**Calculated volume per atom and density for crystals that contain platinum**

Calculations with r2SCAN in VASP gave the volume per atom and density of the 11 crystals that contain platinum listed here.

<table>
<tr><th>crystal</th><th>structure</th><th>volume per atom (Å³)</th><th>density (g/cm³)</th></tr>
<tr><td>Cs2PtI3F3</td><td>Fmm2</td><td>34.02</td><td>4.9</td></tr>
<tr><td>BaPtSn</td><td>P2_13</td><td>30.44</td><td>8.2</td></tr>
<tr><td>LaPtBi</td><td>half-Heusler</td><td>27.80</td><td>10.8</td></tr>
<tr><td>Pd3PtS4</td><td>Fmmm</td><td>18.80</td><td>7.1</td></tr>
<tr><td>CaCuPt4</td><td>Cmmm</td><td>17.46</td><td>14.0</td></tr>
<tr><td>PtGe</td><td>Pnma</td><td>16.43</td><td>13.5</td></tr>
<tr><td>PdPt3Ge4</td><td>Pm</td><td>16.37</td><td>12.5</td></tr>
<tr><td>Pt2BiN3</td><td>P2_1</td><td>15.48</td><td>11.5</td></tr>
<tr><td>CoNiPt6Si8</td><td>Cm</td><td>14.22</td><td>11.0</td></tr>
<tr><td>AlCuPt2</td><td>P4/mmm</td><td>13.76</td><td>14.5</td></tr>
<tr><td>LiPt</td><td>P2_13</td><td>13.24</td><td>12.7</td></tr>
</table>

A larger volume per atom generally went together with a lower density. CaCuPt4 and CoNiPt6Si8 did not follow this tendency. CaCuPt4 had the larger volume per atom of the two (17.46 Å³ against 14.22 Å³), but its density of 14.0 g/cm³ was higher than the 11.0 g/cm³ of CoNiPt6Si8. Its mean atomic mass of 147.32 u, against 94.55 u for CoNiPt6Si8, made CaCuPt4 the denser crystal even though its volume per atom was larger. The comparison of PtGe with Pt2BiN3 gave another exception. PtGe had the larger volume per atom, at 16.43 Å³ against 15.48 Å³, and yet its density was higher, at 13.5 g/cm³ against 11.5 g/cm³. For PtGe the volume per atom was larger than for Pt2BiN3, but the atoms were heavier on average (133.86 u against 106.86 u), and this made PtGe the denser one.